I ran HSE06@PBE calculations in GPAW 26.7.0 on 11 films that contain gallium to get their ionisation energy, band gap and electron affinity. The table gives the results. The crystal structures were relaxed beforehand with PBEsol, not with the method used here.

| crystal | crystal structure | film | ionisation energy (eV) | band gap (eV) | electron affinity (eV) |
|---|---|---|---|---|---|
| Ga5In3Bi2N10(11-20) | – | 8 Å, Bi at the surface | 5.411 | 2.44 | 3.0 |
| AlGaInP3(010) | Cm | 3.9 Å | 6.130 | 2.72 | 3.4 |
| GaAs(11-20) | wurtzite | 4.0 Å | 5.875 | 2.41 | 3.5 |
| GaP(11-20) | wurtzite | 3.8 Å | 6.287 | 2.73 | 3.6 |
| GaAlP2(11-20) | P3m1 | 9.6 Å | 6.087 | 2.35 | 3.7 |
| TaGaO4(110) | I4_1/amd | 9.1 Å | 8.816 | 5.08 | 3.7 |
| Ga3AsP2(100) | Imm2 | 7.8 Å | 5.633 | 1.82 | 3.8 |
| Ga5As2P3(110) | – | 10 Å, As at the surface | 5.403 | 1.41 | 4.0 |
| Al2GaInS6(010) | Cm | 7.4 Å | 6.130 | 1.75 | 4.4 |
| AlGaIn2As4(010) | Cm | 6.2 Å | 5.386 | 0.89 | 4.5 |
| GaBSO2(010) | Ima2 | 9.0 Å | 7.037 | 2.18 | 4.9 |

In this set the electron affinity is smallest for Ga5In3Bi2N10(11-20) (3.0 eV) and largest for GaBSO2(010) (4.9 eV). I see the electron affinity and the band gap moving in opposite directions in most cases: a crystal with a larger electron affinity usually has a smaller band gap.

An exception I find is TaGaO4(110), whose electron affinity (3.7 eV) is larger than that of Ga5In3Bi2N10(11-20) (3.0 eV) while its band gap (5.08 eV) is larger than that of Ga5In3Bi2N10(11-20) (2.44 eV). A further exception appears when I compare GaBSO2(010) with Ga5As2P3(110). GaBSO2(010) has the larger electron affinity of the two, 4.9 eV against 4.0 eV, yet the band gap of GaBSO2(010) is larger, with 2.18 eV against 1.41 eV for Ga5As2P3(110).